Here I report calculated maximum zone-centre phonon frequency without LO shift and transverse speed of sound for 18 crystals of four elements. All values come from PBEsol calculations carried out in the unnamed code.

| crystal | max. phonon at Γ, no LO shift (cm⁻¹) | transverse speed of sound (km/s) |
|---|---|---|
| YSc2GaN4 (I4/mmm) | 520 | 4.752 |
| Ta2NbVN4 (Pmm2) | 661 | 4.613 |
| Ba2CaTi3O9 (P-3m1) | 788 | 4.485 |
| AlGa3PN3 (P3m1) | 703 | 4.008 |
| TiTaCN (P3m1) | 747 | 3.969 |
| ZrHf2NbN4 (Cmmm) | 541 | 3.873 |
| TaNbAl2O8 (Cm) | 935 | 3.861 |
| ZrHf2VN4 (P3m1) | 658 | 3.658 |
| Hf2GeSnO8 (Immm) | 778 | 3.531 |
| HfTiSi2S8 (I-4m2) | 598 | 3.475 |
| AlGa2AsP2 (C222_1) | 432 | 3.444 |
| TaWMoAs3 (P3m1) | 292 | 3.103 |
| AlGaSbP (Pm) | 420 | 2.971 |
| Ti4Al3CoCu8 (P4/mmm) | 285 | 2.930 |
| AlGa3Sb3As (Cm) | 344 | 2.477 |
| AlGa3Bi2As2 (Cm) | 341 | 2.158 |
| In2CuPSe2 (I-4m2) | 310 | 2.156 |
| In2Cu2SnSb (P-4m2) | 162 | 1.449 |

In general, the maximum zone-centre phonon frequency without LO shift is higher where the transverse speed of sound is higher, although the trend is not strict. Compare YSc2GaN4 and Hf2GeSnO8. The transverse speed of sound of YSc2GaN4 is higher (4.752 km/s against 3.531 km/s), but its maximum zone-centre phonon frequency without LO shift is lower (520 cm⁻¹ against 778 cm⁻¹), contrary to the tendency. YSc2GaN4 shows the highest transverse speed of sound in the table, 4.752 km/s, while In2Cu2SnSb shows the lowest, 1.449 km/s.